Work function, density of states near the Fermi level and surface energy of films with (100) faces

Table 1 gives calculated values of work function, density of states near the Fermi level and surface energy for 18 films with (100) faces. The calculations used PBEsol and were run in Quantum ESPRESSO.

```json
[
  {"crystal": "ZrHf4C5(100)", "crystal structure": "C2/m", "film": "14.1 Å", "work function (eV)": 3.9, "DOS within 0.2 eV of the Fermi level (states/eV per atom)": 0.39, "surface energy (J/m²)": 4.3},
  {"crystal": "RhRu(100)", "crystal structure": "C2", "film": "9.1 Å", "work function (eV)": 4.9, "DOS within 0.2 eV of the Fermi level (states/eV per atom)": 1.24, "surface energy (J/m²)": 3.2},
  {"crystal": "ScTaB2(100)", "crystal structure": "Pmn2_1", "film": "6.3 Å", "work function (eV)": 3.7, "DOS within 0.2 eV of the Fermi level (states/eV per atom)": 0.41, "surface energy (J/m²)": 2.9},
  {"crystal": "RuB2(100)", "crystal structure": "Pmmn", "film": "8.5 Å", "work function (eV)": 5.1, "DOS within 0.2 eV of the Fermi level (states/eV per atom)": 0.29, "surface energy (J/m²)": 2.9},
  {"crystal": "Zr5CN4(100)", "crystal structure": "C2/m", "film": "14.0 Å", "work function (eV)": 3.7, "DOS within 0.2 eV of the Fermi level (states/eV per atom)": 0.32, "surface energy (J/m²)": 2.8},
  {"crystal": "PtRuRe2Si2(100)", "crystal structure": "Pmn2_1", "film": "5.9 Å", "work function (eV)": 5.1, "DOS within 0.2 eV of the Fermi level (states/eV per atom)": 0.65, "surface energy (J/m²)": 2.7},
  {"crystal": "Al3NiRu2(100)", "crystal structure": "Cmmm", "film": "8.2 Å", "work function (eV)": 4.8, "DOS within 0.2 eV of the Fermi level (states/eV per atom)": 0.64, "surface energy (J/m²)": 2.5},
  {"crystal": "RhGe(100)", "crystal structure": "Pnma", "film": "8.5 Å", "work function (eV)": 4.7, "DOS within 0.2 eV of the Fermi level (states/eV per atom)": 0.66, "surface energy (J/m²)": 2.3},
  {"crystal": "Cu2Pt(100)", "crystal structure": "I4/mmm", "film": "5.5 Å", "work function (eV)": 5.3, "DOS within 0.2 eV of the Fermi level (states/eV per atom)": 0.67, "surface energy (J/m²)": 2.0},
  {"crystal": "WO2(100)", "crystal structure": "rutile", "film": "7.4 Å", "work function (eV)": 6.0, "DOS within 0.2 eV of the Fermi level (states/eV per atom)": 0.38, "surface energy (J/m²)": 1.9},
  {"crystal": "V2Ga5(100)", "crystal structure": "P4/mbm", "film": "4.4 Å", "work function (eV)": 4.4, "DOS within 0.2 eV of the Fermi level (states/eV per atom)": 1.13, "surface energy (J/m²)": 1.8},
  {"crystal": "PdSi(100)", "crystal structure": "Pnma", "film": "11.1 Å", "work function (eV)": 4.9, "DOS within 0.2 eV of the Fermi level (states/eV per atom)": 0.36, "surface energy (J/m²)": 1.8},
  {"crystal": "IrWO4(100)", "crystal structure": "Cmmm", "film": "6.5 Å", "work function (eV)": 5.7, "DOS within 0.2 eV of the Fermi level (states/eV per atom)": 0.51, "surface energy (J/m²)": 1.6},
  {"crystal": "LaNiPtSi2(100)", "crystal structure": "I4mm", "film": "4.2 Å", "work function (eV)": 4.1, "DOS within 0.2 eV of the Fermi level (states/eV per atom)": 1.00, "surface energy (J/m²)": 1.6},
  {"crystal": "CaMnSi(100)", "crystal structure": "P4/nmm", "film": "5.8 Å", "work function (eV)": 3.2, "DOS within 0.2 eV of the Fermi level (states/eV per atom)": 0.76, "surface energy (J/m²)": 1.3},
  {"crystal": "Al2Cu(100)", "crystal structure": "C2/m", "film": "15.9 Å", "work function (eV)": 4.2, "DOS within 0.2 eV of the Fermi level (states/eV per atom)": 0.39, "surface energy (J/m²)": 1.3},
  {"crystal": "AgIrGe2(100)", "crystal structure": "Pmn2_1", "film": "5.5 Å", "work function (eV)": 4.4, "DOS within 0.2 eV of the Fermi level (states/eV per atom)": 0.50, "surface energy (J/m²)": 1.1},
  {"crystal": "RbMnTe2(100)", "crystal structure": "I-4m2", "film": "4.3 Å", "work function (eV)": 4.5, "DOS within 0.2 eV of the Fermi level (states/eV per atom)": 0.32, "surface energy (J/m²)": 0.4}
]
```

ZrHf4C5(100) shows the highest surface energy in the table, with 4.3 J/m². RbMnTe2(100) lies at the other end, with 0.4 J/m². The table shows no clear relation between the work function and the surface energy. Crystals that contain ruthenium number 4 in this table. Their mean surface energy is 2.8 J/m², compared with 1.9 J/m² for the others.